# Net spin moments per atom calculated for crystals of space group Cmcm

This table reports the net spin moments per atom of 9 crystals of space group Cmcm, calculated with PBEsol using GPAW 26.7.0. Unlike the other columns, the mean atomic mass comes from the formula alone, not from the calculations.

| crystal | net moment per atom (μB) | mean atomic mass (u) |
|---|---|---|
| CaFe2O4 | 1.040 | 30.8 |
| LaCrGe2 | 0.836 | 84.0 |
| ScCrGe2 | 0.403 | 60.6 |
| Ca3Mn2O7 | 0.500 | 28.5 |
| YCrGe2 | 0.667 | 71.5 |
| FeSb | 0.000 | 88.8 |
| Y3MnB7 | 0.016 | 36.1 |
| CrNiO4 | 0.331 | 29.1 |
| Ti3O5 | 0.203 | 27.9 |

Comparing the mean atomic mass with the net spin moment per atom across the table reveals no systematic trend. Along the series ScCrGe2 0.403 μB, YCrGe2 0.667 μB, LaCrGe2 0.836 μB, where one element moves down its group, the net spin moment per atom increases at each step.